Values of ionisation energy, band gap and electron affinity for 6 films with (110) faces. They were calculated in GPAW 26.7.0 with MS2. Before these calculations, all structures had been relaxed with r2SCAN.

\begin{tabular}{lrrrrr}
\hline
crystal & crystal structure & film & ionisation energy (eV) & band gap (eV) & electron affinity (eV) \\
\hline
LiCl(110) & rock salt & 7.2 Å & 7.04 & 5.7 & 1.4 \\
Li2Se(110) & antifluorite & 8.5 Å & 5.43 & 3.7 & 1.7 \\
AlN(110) & zinc blende & 9.3 Å & 5.71 & 2.9 & 2.8 \\
LiGaSe2(110) & I-42d & 10.4 Å & 6.24 & 2.8 & 3.4 \\
SnC(110) & zinc blende & 5.4 Å, H-capped & 4.82 & 2.4 & 2.4 \\
TiRhAs(110) & half-Heusler & 4.1 Å & 4.22 & 0.4 & 3.8 \\
\hline
\end{tabular}

Electron affinity ranges from 1.4 eV for LiCl(110) to 3.8 eV for TiRhAs(110). A larger band gap mostly goes with a smaller electron affinity in this table.

AlN(110) goes against this: its band gap is larger than that of SnC(110) (2.9 eV against 2.4 eV), yet its electron affinity is larger (2.8 eV against 2.4 eV). The mean electron affinity is 2.2 eV over the 3 crystals that contain lithium. Over the others it is 3.0 eV.